# Minimum optical phonon frequency and effective electron mass of crystals that contain silicon

Listed below are the minimum optical phonon frequency and effective electron mass of 7 crystals that contain silicon. The values were calculated with SIESTA at the PBE+D3(BJ) level.

| crystal | structure | min. optical phonon at Γ (cm⁻¹) | electron mass (mₑ) |
|---|---|---|---|
| Mg2SiO4 | spinel | 209.1 | 0.374 |
| SiSnC2 | P6_3mc | 84.8 | 0.312 |
| ZnSiN2 | R-3m | 118.2 | 0.427 |
| Si3PbC4 | Pmm2 | 133.8 | 0.297 |
| KAgSiF6 | F-43m | −57.2 | 0.584 |
| Si3SnC4 | Pmm2 | 168.8 | 0.286 |
| SiO2 | P6_222 | −81.1 | 1.387 |

In most cases, the minimum optical phonon frequency is lower where the effective electron mass is larger. One counterexample is found in Mg2SiO4, whose effective electron mass is larger than that of Si3PbC4 (0.374 mₑ against 0.297 mₑ) while its minimum optical phonon frequency is higher (209.1 cm⁻¹ against 133.8 cm⁻¹). The largest effective electron mass is found for SiO2 (1.387 mₑ), the smallest for Si3SnC4 (0.286 mₑ).

The occurrence of negative values among the tabulated phonon frequencies corresponds to imaginary modes, from which it is concluded that the structure is not stable in this form.